Below you'll find mean nearest-neighbour distance and formation energy of 18 crystals of four elements, as calculated with PBEsol in GPAW. Mean atomic masses are taken from the formulas rather than calculated.

<table>
<tr><th>crystal</th><th>structure</th><th>mean atomic mass (u)</th><th>mean nearest-neighbour distance (Å)</th><th>formation energy (eV/atom)</th></tr>
<tr><td>NaVZnO4</td><td>Cmcm</td><td>29.0</td><td>1.8191</td><td>−2.02</td></tr>
<tr><td>SiGeSn2O8</td><td>Pmmm</td><td>38.8</td><td>1.9079</td><td>−1.86</td></tr>
<tr><td>YScNb2O8</td><td>P2</td><td>37.3</td><td>1.9433</td><td>−3.20</td></tr>
<tr><td>LaScTi2O6</td><td>Cm</td><td>37.6</td><td>2.0122</td><td>−3.10</td></tr>
<tr><td>BaSrNb4O12</td><td>P2/m</td><td>43.8</td><td>2.0486</td><td>−2.93</td></tr>
<tr><td>SrZr2SnO6</td><td>P4/mmm</td><td>48.5</td><td>2.2288</td><td>−2.87</td></tr>
<tr><td>Co2Ni2SiGe</td><td>Pm</td><td>56.0</td><td>2.3098</td><td>−0.42</td></tr>
<tr><td>KMoSO</td><td>R3m</td><td>45.8</td><td>2.3328</td><td>−1.09</td></tr>
<tr><td>Hf3CoRu2B3</td><td>Amm2</td><td>92.1</td><td>2.3452</td><td>−0.74</td></tr>
<tr><td>Ti5NiSi2B</td><td>Amm2</td><td>40.6</td><td>2.3767</td><td>−0.68</td></tr>
<tr><td>Pd3PtSi3Ge</td><td>Cc</td><td>83.9</td><td>2.4394</td><td>−0.60</td></tr>
<tr><td>Ti2Ta2NbCo5</td><td>P4/mmm</td><td>84.5</td><td>2.5602</td><td>−0.24</td></tr>
<tr><td>ZnHg2Te2S</td><td>P3m1</td><td>125.6</td><td>2.5713</td><td>−0.27</td></tr>
<tr><td>Na2Mg3P2S</td><td>P4/mmm</td><td>26.6</td><td>2.6151</td><td>−0.58</td></tr>
<tr><td>Ge2Sb2Te3Se2</td><td>Cm</td><td>103.3</td><td>2.7453</td><td>−0.11</td></tr>
<tr><td>GeSb2Te3Se</td><td>Imm2</td><td>111.1</td><td>2.7789</td><td>−0.04</td></tr>
<tr><td>SrLi2Ta2Te7</td><td>I4/mmm</td><td>113.0</td><td>2.8126</td><td>−0.42</td></tr>
<tr><td>Sr2AlCdHg4</td><td>R-3m</td><td>139.6</td><td>3.1578</td><td>−0.37</td></tr>
</table>

Sr2AlCdHg4 has the largest mean nearest-neighbour distance here (3.1578 Å), and NaVZnO4 the smallest (1.8191 Å). There is a tendency for mean nearest-neighbour distance and formation energy to rise together: where the mean nearest-neighbour distance is larger, the formation energy is usually higher too. Not every crystal follows the trend. For SrLi2Ta2Te7 the mean nearest-neighbour distance is 2.8126 Å, larger than the 2.5602 Å of Ti2Ta2NbCo5, and still its formation energy (−0.42 eV/atom) is lower than that of Ti2Ta2NbCo5 (−0.24 eV/atom). With mean nearest-neighbour distance values of 1.9079 Å and 1.9433 Å, SiGeSn2O8 and YScNb2O8 are nearly matched, whereas their formation energy comes out at −1.86 eV/atom and −3.20 eV/atom.